Calculated values of band gap, effective hole mass and effective electron mass are given for 6 single layers. The calculations used LAK in VASP. The crystal structures had been relaxed beforehand with r2SCAN.

```
crystal,band gap (eV),hole mass (mₑ),electron mass (mₑ)
PbSb2Te4,1.0,0.27,0.12
PbBi2Te4,1.4,0.27,0.12
BiSb5Te7Se2,0.9,0.42,0.14
BiAs5Te7Se2,0.6,0.34,0.16
In4Se3S,2.3,3.72,0.23
Sc5BiTe7Se2,1.1,0.37,0.62
```

On the whole, the effective electron mass rises with the effective hole mass. For BiSb5Te7Se2 and BiAs5Te7Se2 the order is different: BiSb5Te7Se2 has the larger effective hole mass (0.42 mₑ versus 0.34 mₑ), while its effective electron mass (0.14 mₑ) is smaller than that of BiAs5Te7Se2 (0.16 mₑ).